Computed density of states near the Fermi level and mean nearest-neighbour distance for a set of crystals of two elements

This table gives calculated density of states near the Fermi level and mean nearest-neighbour distance for 11 crystals of two elements. The method is PBE+D3(BJ), and the program is GPAW.

\begin{tabular}{lrrr}
\hline
crystal & structure & DOS within 0.2 eV of the Fermi level (states/eV per atom) & mean nearest-neighbour distance (Å) \\
\hline
CoO2 & CdI2 type & 0.8 & 1.8761 \\
RuSe2 & P6\_3/mmc & 1.0 & 2.4909 \\
AuSe & C2/m & 0.2 & 2.4944 \\
MoSe2 & CdI2 type & 0.4 & 2.5438 \\
TaSe2 & R3m & 0.8 & 2.5941 \\
PtTe & R-3m & 0.5 & 2.6007 \\
GaAs & NiAs type & 0.4 & 2.6721 \\
PtTe2 & CdI2 type & 0.4 & 2.7011 \\
AuSe & NiAs type & 0.7 & 2.7660 \\
SnSb & P4/mmm & 0.5 & 3.0348 \\
LuMg & CsCl type & 1.1 & 3.1742 \\
\hline
\end{tabular}

Sorting by density of states near the Fermi level leaves the mean nearest-neighbour distance without a recognisable pattern. The density of states near the Fermi level ranges from 0.2 states/eV per atom for AuSe (C2/m) to 1.1 states/eV per atom for LuMg.